A table of effective hole mass and minimum direct gap for crystals that contain vanadium

For 7 crystals that contain vanadium, we calculate the effective hole mass and minimum direct gap with LDA, running the calculations in GPAW, and collect the results in the table below. A prior relaxation with PBEsol fixes the crystal structures used here. We take the mean atomic mass straight from each formula rather than from the calculations.

\begin{tabular}{lrrrr}
\hline
crystal & structure & hole mass (mₑ) & mean atomic mass (u) & minimum direct gap (eV) \\
\hline
MgV2O6 & C2/m & 3.3 & 24.69 & 2.6 \\
TaVO5 & P2\_1/m & 2.5 & 44.56 & 1.6 \\
TaNb2VO10 & Pm & 2.2 & 41.26 & 1.8 \\
NbVO5 & Pm & 2.0 & 31.98 & 1.3 \\
Ta3VS10 & Pm & 1.5 & 65.31 & 0.8 \\
TaVS5 & P2\_1/m & 1.1 & 56.03 & 0.8 \\
VInC2 & R3m & 0.7 & 47.45 & 1.2 \\
\hline
\end{tabular}

Among the crystals, 4 contain oxygen. Their mean minimum direct gap is 1.8 eV, against 0.9 eV for all the others. Where the minimum direct gap is larger, the mean atomic mass tends to be lower. The trend does not hold for TaVO5 and NbVO5. The minimum direct gap of TaVO5 (1.6 eV) exceeds that of NbVO5 (1.3 eV), while the mean atomic mass of TaVO5 (44.56 u) is higher than the 31.98 u of NbVO5.